### Results for crystals that contain yttrium: formation energy and effective electron mass

Calculations with PBEsol in the unnamed code yield the formation energy and effective electron mass of 9 crystals that contain yttrium, which the table collects.

| crystal | structure | formation energy (eV/atom) | electron mass (mₑ) |
|---|---|---|---|
| YSc2GaSiO8 | Cm | -2.9186 | 0.629 |
| Y2ScGa2InN6 | Cm | -0.8919 | 0.187 |
| LuYAl2O6 | Pmma | -3.3655 | 0.760 |
| YScSi2O7 | C2/m | -3.2766 | 1.942 |
| YGaO3 | R-3c | -2.7496 | 0.516 |
| YScSi2O7 | C2/c | -3.2576 | 2.473 |
| YSc2In2N5 | P-1 | -1.0795 | 0.444 |
| Y2Cu2SeSO2 | Imma | -2.0593 | 0.273 |
| LaLuY2O6 | I-42m | -3.2309 | 1.023 |

As a tendency, the formation energy is lower in those crystals whose effective electron mass is larger. YScSi2O7 (C2/c) and LuYAl2O6 depart from this pattern. The effective electron mass is larger for YScSi2O7 (C2/c) (2.473 mₑ) than for LuYAl2O6 (0.760 mₑ), yet the formation energy of YScSi2O7 (C2/c), at -3.2576 eV/atom, is higher than the -3.3655 eV/atom found for LuYAl2O6.

No crystal here exceeds YScSi2O7 (C2/c) in effective electron mass, and none falls below Y2ScGa2InN6. A mean effective electron mass of 1.681 mₑ is found for the 3 crystals that contain silicon, compared with 0.534 mₑ for the rest.